The table below lists the calculated formation energy and band gap of 9 crystals of three elements, obtained with PBE+D3(BJ) in GPAW. The mean atomic mass is not a calculated result: it follows directly from the formula.

| crystal | structure | formation energy (eV/atom) | band gap (eV) | mean atomic mass (u) |
|---|---|---|---|---|
| Si4PbC5 | I-4 | 0.0969 | 1.935 | 38 |
| ZrTiCl8 | P-1 | -1.8133 | 2.501 | 42 |
| ZnWO4 | C2/c | -1.8885 | 3.290 | 52 |
| TiSn3S8 | P-3m1 | -0.7481 | 0.424 | 55 |
| TaAlS4 | P-6m2 | -0.8635 | 0.000 | 56 |
| MoTeSe | P-6m2 | -0.4598 | 0.594 | 101 |
| TaAsBr | P-3m1 | -0.4493 | 0.000 | 112 |
| Sb6Te8S | C2/m | -0.1419 | 0.000 | 119 |
| Os2TeSe3 | P3m1 | 0.1802 | 0.000 | 124 |

If the rows are compared pairwise, the one with the higher mean atomic mass usually has the smaller band gap. Against the tendency, ZnWO4 combines a higher mean atomic mass than Si4PbC5 (52 u against 38 u) with a band gap that is larger (3.290 eV against 1.935 eV). Among the crystals, 3 contain sulfur. Their mean band gap is 0.141 eV, while that of the others is 1.387 eV.